Below are calculated density and maximum zone-centre phonon frequency without LO shift for 8 crystals that contain phosphorus. The method throughout is WC, and the code is SIESTA.

| crystal | structure | density (g/cm³) | max. phonon at Γ, no LO shift (cm⁻¹) |
|---|---|---|---|
| Li2P2C | I4/mmm | 1.2 | 1210.16 |
| Na2PIO8 | P3 | 1.6 | 1000.48 |
| Na2PO8F | P3 | 1.7 | 1141.71 |
| InBP2 | R3m | 4.3 | 720.84 |
| GaBPN | P3m1 | 4.4 | 906.05 |
| GaInAsP | Pmm2 | 4.9 | 320.61 |
| Zn2CdP2 | P-42m | 5.3 | 345.52 |
| GaIn3As3P | Pmm2 | 5.3 | 314.60 |

If you sort by density, you will see the maximum zone-centre phonon frequency without LO shift fall as the density rises for most of the crystals, though not for every one. Take Na2PO8F (density 1.7 g/cm³, maximum zone-centre phonon frequency without LO shift 1141.71 cm⁻¹) and Na2PIO8 (density 1.6 g/cm³, maximum zone-centre phonon frequency without LO shift 1000.48 cm⁻¹). The first has the higher density, but its maximum zone-centre phonon frequency without LO shift is higher, which goes against the trend. Split the table in two: the 3 crystals that contain gallium average 4.9 g/cm³ in density, and the rest average 2.8 g/cm³.